The 10 point defects in crystals that contain vanadium in the following table were each treated with PBEsol in VASP, and the table shows the calculated maximum gap near the Fermi level and maximum atomic spin moment.

```
crystal   crystal structure                                                              defect  max. gap near the Fermi level (eV)  max. spin moment of an atom (μB)
LiVF3                   R3c                                                              25% Ti                                0.60                              2.71
VTl3S4                I-43m                                           I-doped, cell of 32 atoms                                1.64                              0.78
MgV2O6                 C2/m                                         V vacancy, cell of 26 atoms                                1.62                              0.80
Lu2NbVO8                I-4                          Lu vacancy (site 1 of 2), cell of 23 atoms                                2.63                              0.25
NaV3O8               P2_1/m                           O vacancy (site 1 of 8), cell of 47 atoms                                1.20                              0.40
Y2VGaO7                  Cm                                         Y vacancy, cell of 32 atoms                                1.97                              0.56
V2MnO6                 C2/m                                    O interstitial, cell of 28 atoms                                0.51                              4.15
Mg2VBr6               P-31m                                                            16.7% Se                                0.46                              2.03
VF2                P4_2/mnm  O-doped, +0.5% biaxial strain in the (001) plane, cell of 24 atoms                                0.42                              2.68
LiMgVO4                Cmcm                                          Cd-doped, cell of 28 atoms                                3.01                              0.52
```

At the top of the range for maximum atomic spin moment is the O interstitial in V2MnO6, with 4.15 μB. At the bottom is the Lu vacancy in Lu2NbVO8, with 0.25 μB. There is a general tendency for the maximum atomic spin moment to fall as the maximum gap near the Fermi level rises: a larger maximum gap near the Fermi level mostly goes with a smaller maximum atomic spin moment. LiVF3 with 25% Ti and Mg2VBr6 with 16.7% Se go against this tendency. The maximum gap near the Fermi level is larger for LiVF3 with 25% Ti (0.60 eV) than for Mg2VBr6 with 16.7% Se (0.46 eV), whereas the maximum atomic spin moment of LiVF3 with 25% Ti, 2.71 μB, is larger than that of Mg2VBr6 with 16.7% Se, 2.03 μB.